**Maximum atomic spin moment and formation energy in crystals that contain gallium, calculated values**

The maximum atomic spin moment and formation energy of 9 crystals that contain gallium are given below. Each value is a calculated result. The calculations used LDA in GPAW.

| crystal | structure | max. spin moment of an atom (μB) | formation energy (eV/atom) |
|---|---|---|---|
| GaFeAg2Te4 | I-4 | 2.54 | −0.023 |
| MnCrGa2 | Heusler | 2.00 | 0.070 |
| MnGaSn | P4/nmm | 1.61 | −0.018 |
| CrGa4Fe2WGe4 | I-42m | 1.60 | −0.056 |
| NbGa4Fe2WGe4 | I-42m | 1.48 | −0.069 |
| Mn6GaInC2 | Fm-3m | 1.24 | −0.055 |
| VGaPt2 | Heusler | 1.22 | −0.369 |
| Mn3GaC | Pm-3m | 1.19 | −0.130 |
| Al2GaNi9 | P4/mmm | 0.18 | −0.421 |

Crystals with a larger maximum atomic spin moment mostly have a higher formation energy as well. This is a tendency, not a strict rule. An exception: GaFeAg2Te4 has a maximum atomic spin moment of 2.54 μB, above the 2.00 μB of MnCrGa2. Its formation energy, −0.023 eV/atom, is lower than the 0.070 eV/atom of MnCrGa2. The largest maximum atomic spin moment belongs to GaFeAg2Te4, with 2.54 μB. The smallest belongs to Al2GaNi9, with 0.18 μB.